For 17 films with (001) faces, the ionisation energy, band gap and electron affinity were calculated with rSCAN in VASP and collected in the table below. The geometries used here came from an earlier relaxation with r2SCAN.

| crystal | crystal structure | film | ionisation energy (eV) | band gap (eV) | electron affinity (eV) |
|---|---|---|---|---|---|
| GeO2(001) | P4_12_12 | 7.2 Å | 8.380 | 2.756 | 5.62 |
| CsAg2I3(001) | – | 12 Å, Ag at the surface | 6.723 | 1.223 | 5.50 |
| Ag2CO3(001) | P2_1/m | 14.8 Å | 6.555 | 1.105 | 5.45 |
| AgReO4(001) | I4_1/a | 11.6 Å | 7.425 | 2.207 | 5.22 |
| CdCl2(001) | Pnnm | 9.7 Å | 7.718 | 3.027 | 4.69 |
| InCl(001) | Cmcm | 11.2 Å | 5.268 | 1.982 | 3.29 |
| KHgSe(001) | C2/m | 14.5 Å | 3.499 | 1.054 | 2.44 |
| BaWO4(001) | I4_1/a | 12.5 Å | 7.277 | 4.985 | 2.29 |
| CsK2I3(001) | – | 12 Å, K at the surface | 5.965 | 4.066 | 1.90 |
| CsRb2I3(001) | – | 12 Å, Rb at the surface | 5.862 | 4.204 | 1.66 |
| MgHf2O5(001) | Cmcm | 15.5 Å | 5.715 | 4.173 | 1.54 |
| LiScO2(001) | P4_12_12 | 8.2 Å | 5.304 | 3.866 | 1.44 |
| Li4HN(001) | I4_1/a | 7.4 Å | 2.543 | 1.128 | 1.42 |
| CsI(001) | – | 12 Å, Cs at the surface | 5.708 | 4.415 | 1.29 |
| MgO(001) | rock salt | 10.5 Å | 5.536 | 4.268 | 1.27 |
| SrH2(001) | Pnma | 10.8 Å | 4.630 | 3.445 | 1.18 |
| NaH(001) | rock salt | 16.8 Å | 4.485 | 3.687 | 0.80 |

The largest electron affinity was calculated for GeO2(001), at 5.62 eV, and the smallest electron affinity for NaH(001), at 0.80 eV. Crystals with a larger electron affinity tended to have a higher ionisation energy as well. The tendency did not hold for KHgSe(001) and CsI(001). With a larger electron affinity (2.44 eV against 1.29 eV), KHgSe(001) nevertheless had the lower ionisation energy of the two (3.499 eV against 5.708 eV). The tendency did not hold for InCl(001) and CsRb2I3(001) either. Of the two, InCl(001) had the larger electron affinity (3.29 eV, against 1.66 eV for CsRb2I3(001)), and yet the ionisation energy of InCl(001), 5.268 eV, was lower than the 5.862 eV of CsRb2I3(001). For LiScO2(001) the electron affinity came to 1.44 eV and for Li4HN(001) to 1.42 eV, almost the same, yet the ionisation energy was 5.304 eV for LiScO2(001) and 2.543 eV for Li4HN(001). A mean electron affinity of 5.39 eV was found for the 3 crystals that contain silver, compared with 2.20 eV for the remainder.